The table gives Poisson's ratio, volume per atom and elastic constant C12 for 9 crystals that contain lithium, calculated with PET-OMat-S in UPET.

| crystal | structure | Poisson's ratio | volume per atom (Å³) | C12 (GPa) |
|---|---|---|---|---|
| LiBiS2 | R-3m | 0.277 | 21.72 | 31.43 |
| LiAgPbN2 | P-4m2 | 0.397 | 15.66 | 71.40 |
| SrLiAs | P-6m2 | 0.222 | 24.45 | 21.09 |
| Li2TlAg | Heusler | 0.332 | 18.03 | 32.07 |
| Li2TiAl | Heusler | 0.202 | 14.88 | 41.08 |
| LiZrSiP | P4/nmm | 0.173 | 15.82 | 48.48 |
| NaLiHfWO6 | R3 | 0.213 | 11.85 | 38.86 |
| Li2CuGe | F-43m | 0.223 | 13.20 | 48.42 |
| LiTiFePt | F-43m | 0.320 | 13.32 | 81.26 |

The highest Poisson's ratio is that of LiAgPbN2, at 0.397, and the lowest is that of LiZrSiP, at 0.173. The table shows no clear tendency connecting elastic constant C12 with Poisson's ratio.